The table below lists the Poisson's ratio and elastic constant C44 of 13 crystals of space group P4/mmm, calculated with PBEsol in the unnamed code.

```
crystal    Poisson's ratio  C44 (GPa)
Li5TiAs2N            0.188       53.8
ZrHfV2N4             0.242      123.3
TiNbPC               0.244       89.7
KSrTi2O6             0.249       92.6
Ta2Al5Cu             0.249       97.6
TiAl                 0.250      120.5
Ti2AlW               0.279       87.7
Mg2TaPt3             0.279      103.9
Ti5Ru4W              0.297       94.0
Al2NiRh              0.305      123.1
NiPd                 0.326      123.5
NiRuSi4              0.368       73.0
ZnNiPd2              0.381      113.2
```

The elastic constant C44 does not appear to follow the Poisson's ratio in any consistent way here.